Below are 6 crystals that contain iodine. For each one the table gives the volume per atom and minimum direct gap, as calculated with HSE06+D3(BJ) in the unnamed plane-wave code.

```
crystal     structure  volume per atom (Å³)  minimum direct gap (eV)
TeH2C6S2I2        P-1                 19.13                    1.445
HgH4C3I2N         P-1                 17.23                    3.381
H2SeC6S2I2        P-1                 17.00                    0.275
HC5SIO         P2_1/c                 16.07                    1.792
SnH9C3I        P2_1/m                 13.30                    5.148
H9C14I           Pnma                 11.07                    3.419
```

Crystals with a larger volume per atom tend to have a smaller minimum direct gap, though there are exceptions. Exceptions exist. Take TeH2C6S2I2: its volume per atom, 19.13 Å³, is larger than that of H2SeC6S2I2, 17.00 Å³. Yet its minimum direct gap, 1.445 eV, is larger than that of H2SeC6S2I2, 0.275 eV. Of all entries, SnH9C3I has the largest minimum direct gap at 5.148 eV, and H2SeC6S2I2 has the smallest minimum direct gap at 0.275 eV. A similar volume per atom does not guarantee a similar minimum direct gap. For HgH4C3I2N the values are 17.23 Å³ and 3.381 eV, for H2SeC6S2I2 they are 17.00 Å³ and 0.275 eV.